**Maximum atomic spin moments for crystals that contain sulfur**

The maximum atomic spin moments of 12 crystals that contain sulfur in this table come from LDA calculations in Quantum ESPRESSO. Atomic positions and cells were first relaxed with PBE. The atomic mass column is taken from the chemical formula alone.

| crystal | max. spin moment of an atom (μB) | mean atomic mass (u) |
|---|---|---|
| VWS4 (Cmmm) | 0.000 | 60.5 |
| LaFeS3 (R3m) | 2.526 | 58.2 |
| MnCuS2 (R-3m) | 3.666 | 45.7 |
| VCdSO2 (P4/mmm) | 0.429 | 45.5 |
| ZnCr2S4 (spinel) | 2.669 | 42.5 |
| NaNiCuS2 (P3m1) | 0.494 | 41.9 |
| Cr4AlCuS8 (F-43m) | 2.649 | 39.6 |
| CrS2 (I-42d) | 1.797 | 38.7 |
| VCrS4 (I-4) | 1.899 | 38.5 |
| VS2 (I-42d) | 0.911 | 38.4 |
| VZnSO2 (P4/mmm) | 0.298 | 36.1 |
| CuSO4 (F-43m) | 0.580 | 26.6 |

The mean atomic mass does not follow the maximum atomic spin moment in any clear way here. The largest maximum atomic spin moment belongs to MnCuS2 (3.666 μB), the smallest to VWS4 (0.000 μB).